The table lists 8 point defects in crystals that contain sulfur with their distance to the site's neighbours and density of states near the Fermi level. All values come from r2SCAN calculations run in VASP 6.6.1.

| crystal | crystal structure | defect | mean distance to neighbours (Å) | DOS within 0.4 eV of the Fermi level (states/eV per atom) |
|---|---|---|---|---|
| NbSeS | – | 25% P, sheet | 2.452 | 0.64 |
| Pd4Se3S5 | R3 | 20% I | 2.659 | 0.59 |
| NiSbS | P2_13 | 25% Pb | 2.648 | 0.45 |
| NbSnS2 | P6_3/mmc | In-doped, cell of 32 atoms | 2.824 | 0.37 |
| Na2TiCuS4 | P-6m2 | 25% Cl | 2.375 | 0.31 |
| Cu3SbS4 | I-42m | Cd-doped, cell of 32 atoms | 2.524 | 0.28 |
| InCuTeS | R3m | Ni-doped, cell of 28 atoms | 2.382 | 0.28 |
| TaSnS4 | – | Y-doped, sheet, cell of 36 atoms | 2.723 | 0.25 |

Put the density of states near the Fermi level next to the distance to the site's neighbours. No clear pattern shows up in this set. In-doped NbSnS2 has the largest distance to the site's neighbours here, 2.824 Å. Na2TiCuS4 with 25% Cl has the smallest, 2.375 Å. 3 of the crystals contain copper. Their average distance to the site's neighbours comes to 2.427 Å. The other crystals average 2.661 Å.